Here we look at 6 crystals of two elements. For each one, the table gives the elastic constant C12, Debye temperature and elastic constant C11, calculated with PBEsol+D3(BJ) using VASP 6.6.1.

| crystal | structure | C12 (GPa) | elastic Debye temperature (K) | C11 (GPa) |
|---|---|---|---|---|
| LuS | rock salt | 18 | 308.37 | 329.5 |
| LaS | rock salt | 23 | 322.49 | 250.4 |
| TlAs | zinc blende | 43 | 171.58 | 66.9 |
| AlSb | zinc blende | 45 | 280.23 | 84.1 |
| CdSe | wurtzite | 51 | 170.33 | 75.8 |
| GaAs | zinc blende | 55 | 334.89 | 114.9 |

There is a tendency here: a higher elastic constant C11 usually goes along with a higher Debye temperature. Here is one case that does not fit: the elastic constant C11 is 329.5 GPa for LuS and 114.9 GPa for GaAs, while the Debye temperature is 308.37 K for LuS and 334.89 K for GaAs, so LuS has the lower Debye temperature of the two. The highest Debye temperature belongs to GaAs (334.89 K), and the lowest to CdSe (170.33 K).